The table lists the surface energy, ionisation energy, minimum direct gap and electron affinity of 10 films that contain sulfur, calculated with PBEsol in VASP 6.6.1.

| crystal | crystal structure | film | surface energy (J/m²) | ionisation energy (eV) | minimum direct gap (eV) | electron affinity (eV) |
|---|---|---|---|---|---|---|
| Ga2CS(11-20) | R3m | 5.3 Å | 1.230 | 4.927 | 0.36 | 4.567 |
| Al2In2S5O(100) | C2 | 13.6 Å | 0.539 | 5.680 | 0.94 | 4.739 |
| Zn5Se2S3(100) | C2 | 13.0 Å | 0.891 | 5.729 | 1.39 | 4.341 |
| Zn2CdHgS4(010) | Cm | 7.9 Å | 0.302 | 6.013 | 1.79 | 4.219 |
| CdSbS2Br(010) | C2/m | 7.8 Å | 0.297 | 6.095 | 1.80 | 4.293 |
| ZrSO(001) | P2_13 | 11.4 Å | 1.546 | 4.776 | 1.97 | 2.859 |
| CsLuS2(11-20) | P6_3/mmc | 9.9 Å | 0.588 | 3.964 | 2.09 | 1.877 |
| Mg3HgSe2S2(11-20) | P3m1 | 6.2 Å | 0.465 | 5.921 | 2.09 | 3.833 |
| Zn5Te3S2(11-20) | R3m | 4.1 Å | 0.237 | 5.649 | 2.61 | 3.041 |
| Li2S(110) | antifluorite | 22.1 Å | 0.575 | 5.396 | 3.31 | 2.088 |

A higher ionisation energy mostly goes with a lower surface energy. The tendency does not hold for Mg3HgSe2S2(11-20) compared with Zn5Te3S2(11-20). With ionisation energy values of 5.921 eV and 5.649 eV, their surface energies are 0.465 J/m² and 0.237 J/m², so the surface energy of Mg3HgSe2S2(11-20) is higher.